**Minimum direct gap and volume per atom of crystals that contain hafnium**

The table holds calculated minimum direct gap and volume per atom for 12 crystals that contain hafnium. The method was r2SCAN+D3(BJ), and the program was the unnamed code. The mean atomic mass is not a calculated result. It follows from the formula.

| crystal | structure | minimum direct gap (eV) | mean atomic mass (u) | volume per atom (Å³) |
|---|---|---|---|---|
| HfO2 | CdI2 type | 5.46 | 70.2 | 13.9 |
| La2MgHfO6 | R-3 | 5.02 | 57.7 | 12.9 |
| Zr3HfO8 | P-42m | 4.82 | 48.3 | 11.1 |
| Zr3HfO8 | P-4m2 | 4.71 | 48.3 | 11.1 |
| HfO2 | fluorite | 4.32 | 70.2 | 10.7 |
| Ba2HfTiO6 | P4/mmm | 2.88 | 59.7 | 13.5 |
| ZrHfS4 | P-3m1 | 1.80 | 66.3 | 22.6 |
| Hf3SeS5 | R3 | 1.79 | 86.1 | 22.9 |
| Hf4PtSe8S2 | P3m1 | 1.22 | 107.0 | 23.9 |
| HfSn3S8 | P-3m1 | 1.02 | 65.9 | 23.0 |
| HfTiS4 | P-3m1 | 0.54 | 59.1 | 20.8 |
| HfTiSe2S2 | P2/m | 0.39 | 74.7 | 22.2 |

Sort the crystals by volume per atom. The minimum direct gap then mostly falls. So a larger volume per atom tends to mean a smaller minimum direct gap. HfO2 (CdI2 type) has a larger volume per atom than HfO2 (fluorite) (13.9 Å³ against 10.7 Å³). Yet its minimum direct gap is larger: 5.46 eV against 4.32 eV. Hf3SeS5 and HfTiS4 give a second exception. Hf3SeS5 has the larger volume per atom, 22.9 Å³ against 20.8 Å³. Yet its minimum direct gap is larger, at 1.79 eV against 0.54 eV for HfTiS4.